Calculated values of band gap, effective hole mass and effective electron mass for crystals of three elements

For 9 crystals of three elements, the band gap, effective hole mass and effective electron mass were calculated with revPBE using VASP 6.6.1, and the results are given in the table. The crystal structures had previously been relaxed with PBEsol. The mean atomic mass is not a result of the calculations but follows directly from the chemical formula.

| crystal | structure | band gap (eV) | hole mass (mₑ) | electron mass (mₑ) | mean atomic mass (u) |
|---|---|---|---|---|---|
| Y2Si2O7 | P2_1/m | 5.50 | 4.24 | 0.490 | 31.5 |
| Sc2ZnO4 | spinel | 3.13 | 0.97 | 0.449 | 31.3 |
| Al2AsP | F-43m | 1.48 | 0.29 | 0.321 | 40.0 |
| Al2AsP | R3m | 1.43 | 0.29 | 0.327 | 40.0 |
| Ga7As3P4 | R3 | 1.37 | 0.17 | 0.084 | 59.8 |
| Al2AsP | Pm | 1.36 | 0.30 | 0.318 | 40.0 |
| Al2AsP | Ima2 | 1.31 | 0.31 | 0.307 | 40.0 |
| ZrSiC2 | R3m | 1.03 | 0.79 | 0.487 | 35.8 |
| ZrSi3C4 | P3m1 | 0.78 | 2.10 | 1.302 | 27.9 |

In most cases, the mean atomic mass is lower where the effective electron mass is larger. The tendency does not hold for Y2Si2O7 and Sc2ZnO4. With an effective electron mass of 0.490 mₑ, Y2Si2O7 exceeds Sc2ZnO4 (0.449 mₑ), but its mean atomic mass, 31.5 u, is higher than that of Sc2ZnO4, 31.3 u. For the remaining crystals the mean effective electron mass is 0.301 mₑ, whereas for the 3 crystals that contain silicon it is 0.760 mₑ. The effective electron mass is largest for ZrSi3C4 (1.302 mₑ) and smallest for Ga7As3P4 (0.084 mₑ).